Calculated values of change in volume per atom and distance to the site's neighbours are tabulated for 7 point defects in crystals that contain barium. The method is PBEsol and the unnamed program.

```
crystal    crystal structure                      defect  change in volume (%)  mean distance to neighbours (Å)
BaSi2              CdI2 type                    11.1% Sc                 -2.97                           3.0200
BaMoO3      cubic perovskite   K-doped, cell of 40 atoms                 -0.82                           2.8328
Ba4Zr3O10             I4/mmm  Na-doped, cell of 34 atoms                 -0.62                           2.9070
Ba2ScNbO6              Fm-3m                      25% Ti                 -0.58                           1.9815
Ba2MgGa7               P-4m2  Ag-doped, cell of 40 atoms                 -0.48                           2.6271
BaZn2P2               I4/mmm  Se-doped, cell of 25 atoms                  0.98                           2.6221
BaLa2PdO5             P4/mbm  Cl-doped, cell of 36 atoms                  3.37                           2.2918
```

The change in volume per atom tends to fall as the distance to the site's neighbours rises. Compare Se-doped BaZn2P2 with Ba2ScNbO6 with 25% Ti: the distance to the site's neighbours is 2.6221 Å and 1.9815 Å respectively, so Se-doped BaZn2P2 has the larger distance to the site's neighbours, yet its change in volume per atom is larger (0.98 % against -0.58 %).